Here we compare minimum direct gaps for 19 crystals of three elements. The values come from calculations with r2SCAN0, run in the unnamed code. Each crystal structure was first relaxed with r2SCAN, then used in these calculations. The formula fixes the mean atomic mass. It is not an output of the calculations.

| crystal | structure | mean atomic mass (u) | minimum direct gap (eV) |
|---|---|---|---|
| Na3V6N11 | P4bm | 26.43 | 2.9 |
| LiNbO3 | R-3 | 29.57 | 6.6 |
| ScNbO4 | P2/c | 33.64 | 6.3 |
| MgZn3O4 | R3m | 35.56 | 3.8 |
| MgZn4O5 | C2/m | 36.58 | 4.8 |
| Zr3TiO8 | Pmm2 | 37.46 | 5.5 |
| CaZn3O4 | R3m | 37.53 | 3.6 |
| In2Ge2O7 | C2/m | 44.26 | 5.0 |
| Zn3CdO4 | R3m | 46.57 | 2.6 |
| LiTaO3 | R-3 | 47.18 | 7.2 |
| Zr3TiS8 | Pmm2 | 48.17 | 2.9 |
| LiBiO3 | R-3 | 52.78 | 3.8 |
| MgBi2O6 | P4_2/mnm | 59.81 | 2.1 |
| Ga3AlAs4 | P3m1 | 66.98 | 2.4 |
| Ba3In2O6 | I4/mmm | 67.06 | 3.8 |
| Zr3TiSe8 | Pmm2 | 79.44 | 2.3 |
| GaInAs2 | P3m1 | 83.60 | 1.4 |
| InCuSe2 | I-42d | 84.08 | 1.6 |
| AlGa3Sb4 | P3m1 | 90.40 | 1.6 |

- Look at minimum direct gap and mean atomic mass side by side. A larger minimum direct gap usually comes with a lower mean atomic mass.
- Not every crystal fits. LiTaO3 has a larger minimum direct gap than Na3V6N11 (7.2 eV against 2.9 eV), but a higher mean atomic mass (47.18 u against 26.43 u).
- Here is a group series: Zr3TiO8 5.5 eV, Zr3TiS8 2.9 eV, Zr3TiSe8 2.3 eV. The minimum direct gap decreases from each crystal to the next.
- The 3 crystals that contain lithium have a mean minimum direct gap of 5.9 eV. The others average 3.3 eV.